Here we collect the mean nearest-neighbour distance, formation energy and density of 14 crystals that contain potassium. The values come from calculations with PET-MAD-S 1.6, run in UPET 0.3.1. The mean atomic mass is not a calculated result. It follows from the formula.

```
crystal                   mean atomic mass (u)  mean nearest-neighbour distance (Å)  formation energy (eV/atom)  density (g/cm³)
K3Sb (Fm-3m)                             59.76                               3.6494                      −0.560              2.7
K4Sb3 (Cmcm)                             74.52                               3.2675                      −0.585              3.1
KMgF3 (cubic perovskite)                 24.08                               2.1523                      −3.605              3.2
KBaI3 (P4/mbm)                          111.43                               3.4745                      −1.981              3.4
K2PdBr4 (P4/mmm)                         72.03                               2.7289                      −1.461              3.5
CsKCa2P2 (Pmmm)                          52.35                               3.0938                      −0.692              2.4
K2SnBr6 (Fm-3m)                          75.15                               2.8660                      −1.482              3.8
RbK2ScCl6 (Fm-3m)                        42.13                               2.8171                      −2.285              2.1
K2NaAs (P6_3/mmc)                        44.03                               3.2651                      −0.528              2.3
K2TlWF6 (Fm-3m)                          58.04                               2.3297                      −2.289              4.9
KSnAs (P6_3mc)                           77.58                               2.9168                      −0.510              4.1
K3Mg2CdF9 (P-3m1)                        29.95                               2.1736                      −3.305              3.6
KSc2AgSe4 (P2/m)                         69.10                               2.7895                      −1.534              4.7
K2Au2GeSe4 (Fddd)                        95.63                               2.6350                      −0.742              5.6
```

The formation energy is highest for KSnAs, at −0.510 eV/atom. It is lowest for KMgF3, at −3.605 eV/atom. Crystals with a higher formation energy mostly have a larger mean nearest-neighbour distance as well. An exception is KSnAs. Its formation energy of −0.510 eV/atom is higher than the −1.981 eV/atom of KBaI3. Its mean nearest-neighbour distance of 2.9168 Å is smaller than the 3.4745 Å of KBaI3. K2Au2GeSe4 and RbK2ScCl6 also break the trend. K2Au2GeSe4 has the higher formation energy, −0.742 eV/atom compared with −2.285 eV/atom. But its mean nearest-neighbour distance, 2.6350 Å, is smaller than the 2.8171 Å of RbK2ScCl6.